Listed below are the band gap, Poisson's ratio, elastic constant C11 and minimum optical phonon frequency of 7 crystals of space group R-3m. All values were obtained from calculations with PBEsol in VASP 6.6.1.

```
crystal,band gap (eV),Poisson's ratio,C11 (GPa),min. optical phonon at Γ (cm⁻¹)
Ti2Ni3S2,0.00,0.3209,211.9,-98.4
Zn2SeS,0.00,0.2949,145.5,-54.5
Na4HgAs2,0.51,0.2897,42.8,30.9
AlGaAu2O4,0.18,0.3383,284.8,55.5
RbYF4,7.05,0.2881,98.9,70.6
KYTe2,1.13,0.2470,58.5,92.5
LaZrN2,0.00,0.2376,334.4,123.8
```

The Poisson's ratio ranges from 0.2376 for LaZrN2 to 0.3383 for AlGaAu2O4. For most entries, a higher minimum optical phonon frequency is accompanied by a lower Poisson's ratio. AlGaAu2O4 and Zn2SeS run against this tendency. Although AlGaAu2O4 has the higher minimum optical phonon frequency (55.5 cm⁻¹, compared with -54.5 cm⁻¹ for Zn2SeS), its Poisson's ratio of 0.3383 is higher than the 0.2949 of Zn2SeS.

A negative entry in the phonon frequency table stands for an imaginary frequency. Where one occurs, the structure is regarded as not stable in this form.